### Table of mean nearest-neighbour distance and density, crystals of two elements

Calculated values of mean nearest-neighbour distance and density for 9 crystals of two elements follow. Method: EAM. Program: LAMMPS. Mean atomic mass is taken from the formula, not from the calculations.

```
crystal   structure  mean atomic mass (u)  mean nearest-neighbour distance (Å)  density (g/cm³)
FeCo2          C2/m                    58                               2.5005             8.55
Ni2Cu         P-3m1                    60                               2.5020             8.84
Ni7Pt         Fm-3m                    76                               2.5034            11.34
Fe3Co    Cu3Au type                    57                               2.5416             8.10
Al2Cu        P4/mmm                    39                               2.5618             3.77
TaCo        WC type                   120                               2.6553            14.30
AuPt           Cmme                   196                               2.7294            19.79
AgPt4          C2/m                   178                               2.7418            19.57
Ta3Mo5         Pmmm                   128                               2.7585            12.97
```

- In most cases, the mean atomic mass is higher where the mean nearest-neighbour distance is larger.
- One case against the trend: for Al2Cu the mean nearest-neighbour distance is 2.5618 Å and the mean atomic mass is 39 u, for Ni2Cu the mean nearest-neighbour distance is 2.5020 Å and the mean atomic mass is 60 u. The larger mean nearest-neighbour distance here comes with the lower mean atomic mass.
- Ta3Mo5 compared with AuPt is an exception too. Although the mean nearest-neighbour distance of Ta3Mo5 is larger (2.7585 Å against 2.7294 Å), its mean atomic mass is lower: 128 u against 196 u.